**Calculated net spin moment per atom, density of states near the Fermi level and Fermi velocity of crystals of space group I4/mmm**

The following table contains the net spin moment per atom, density of states near the Fermi level and Fermi velocity of 6 crystals of space group I4/mmm. All values are calculated, using revPBE in FLEUR MaX-R8.1. All calculations start from geometries relaxed with PBE.

\begin{tabular}{lrrr}
\hline
crystal & net moment per atom (μB) & DOS within 0.2 eV of the Fermi level (states/eV per atom) & mean Fermi velocity (×10⁵ m/s) \\
\hline
InCo2Ni & 0.82 & 1.3 & 2.234 \\
CoCu2 & 0.55 & 0.8 & 3.620 \\
MnSi2 & 0.31 & 0.3 & 4.212 \\
AlCo2Ni & 0.76 & 1.2 & 2.265 \\
Co2NiPt & 1.18 & 1.1 & 3.083 \\
MnCo2Ni & 1.74 & 1.4 & 2.074 \\
\hline
\end{tabular}

In most cases, a crystal with a higher density of states near the Fermi level also has a larger net spin moment per atom. InCo2Ni and Co2NiPt run against this tendency. InCo2Ni has the higher density of states near the Fermi level of the two (1.3 states/eV per atom against 1.1 states/eV per atom), yet its net spin moment per atom is smaller (0.82 μB against 1.18 μB). The net spin moment per atom ranges from 0.31 μB for MnSi2 to 1.74 μB for MnCo2Ni.